Crystals of space group Pm-3m that contain fluorine compared by lattice parameter a and band gap

For 12 crystals of space group Pm-3m that contain fluorine, lattice parameter a and band gap were calculated with r2SCAN, using VASP. The results are collected below. The mean atomic masses were not computed but derived from the formulas.

```
crystal  a (Å)  mean atomic mass (u)  band gap (eV)
KLi3F4    4.62                  17.0            6.8
CaCd3F8   5.42                  44.1            4.3
CaPb3F8   5.80                  67.8            4.8
Ba3CaF8   6.01                  50.3            6.5
Li3AgF4   4.49                  25.6            1.4
Cs3KF4    5.89                  64.2            5.9
K3SeF     5.10                  43.1            2.9
Ca3PbF8   5.58                  40.0            5.5
CsK3F4    5.56                  40.8            5.7
Rb3TeF    5.53                  80.6            2.8
CaMg3F8   5.06                  22.1            7.2
Ca3CdF8   5.44                  32.1            5.8
```

In general, the lattice parameter a increases with the mean atomic mass, though not in every case. CaCd3F8 and Ca3PbF8 go against this. CaCd3F8 has the higher mean atomic mass (44.1 u against 40.0 u), yet its lattice parameter a, 5.42 Å, is smaller than that of Ca3PbF8, 5.58 Å. The lattice parameter a ranges from 4.49 Å for Li3AgF4 to 6.01 Å for Ba3CaF8.